For 16 crystals that contain arsenic, we calculated the density of states near the Fermi level, band gap and mean nearest-neighbour distance with r2SCAN, using VASP 6.6.1. The results are collected in the table below.

| crystal | DOS within 0.2 eV of the Fermi level (states/eV per atom) | band gap (eV) | mean nearest-neighbour distance (Å) |
|---|---|---|---|
| SrMnNiAs2 (I-4m2) | 0.5 | 0.0 | 2.60 |
| Al4AsP3 (R-3m) | 0.2 | 0.0 | 2.52 |
| Cd3BiAs2P (P-6m2) | 0.2 | 0.0 | 2.63 |
| TaBe2SbAs4 (Pmm2) | 0.4 | 0.0 | 2.37 |
| Ga2SbAs (R3m) | 0.0 | 0.0 | 2.52 |
| CoAsS (P2/m) | 0.5 | 0.0 | 2.26 |
| Al2AsN (P3m1) | 0.1 | 0.0 | 2.05 |
| GaPt6As (P4/mmm) | 0.6 | 0.0 | 2.77 |
| ScAl2GaAs4 (P4/mmm) | 0.3 | 0.0 | 2.64 |
| MoAs (P6_3/mmc) | 0.5 | 0.0 | 2.55 |
| Co2As (P4/nmm) | 0.6 | 0.0 | 2.30 |
| CoPdAsP (Pmm2) | 0.5 | 0.0 | 2.35 |
| CoPdBiAs (Pmm2) | 0.7 | 0.0 | 2.52 |
| W4MoAs4C (P3m1) | 0.4 | 0.0 | 2.46 |
| CaCuAs (I4_1md) | 0.2 | 0.0 | 2.63 |
| Ga2AsN (P3m1) | 0.1 | 0.0 | 2.10 |

We find no clear relation between the density of states near the Fermi level and the mean nearest-neighbour distance in this table. At the top end of the mean nearest-neighbour distance values sits GaPt6As with 2.77 Å. At the bottom end is Al2AsN with 2.05 Å.